For 7 crystals of two elements, the density of states near the Fermi level, density and mean nearest-neighbour distance were calculated with rSCAN using VASP, and the results are collected in the table. The column for mean atomic mass was filled in from the formulas, not from the calculations.

```
crystal    structure  DOS within 0.2 eV of the Fermi level (states/eV per atom)  density (g/cm³)  mean atomic mass (u)  mean nearest-neighbour distance (Å)
La2Bi         I4/mmm                                                      1.235             7.83                   162                                 3.38
LaPt5         P6/mmm                                                      0.694            16.49                   186                                 2.78
GaBi     zinc blende                                                      0.068             7.19                   139                                 2.75
IrMo         WC type                                                      0.756            16.16                   144                                 2.74
GaPt2          P-62m                                                      0.448            17.06                   153                                 2.63
LaCu5         P6/mmm                                                      0.644             8.11                    76                                 2.60
CoSi2       fluorite                                                      0.320             5.10                    38                                 2.30
```

On the whole, the mean nearest-neighbour distance was larger where the mean atomic mass was higher, although the tendency was not strict. GaPt2 did not follow this tendency. Its mean atomic mass was higher than that of GaBi (153 u against 139 u), yet its mean nearest-neighbour distance was smaller, at 2.63 Å against 2.75 Å. The mean nearest-neighbour distance ranged from 2.30 Å for CoSi2 to 3.38 Å for La2Bi, so these two crystals had the smallest and the largest mean nearest-neighbour distance in the set.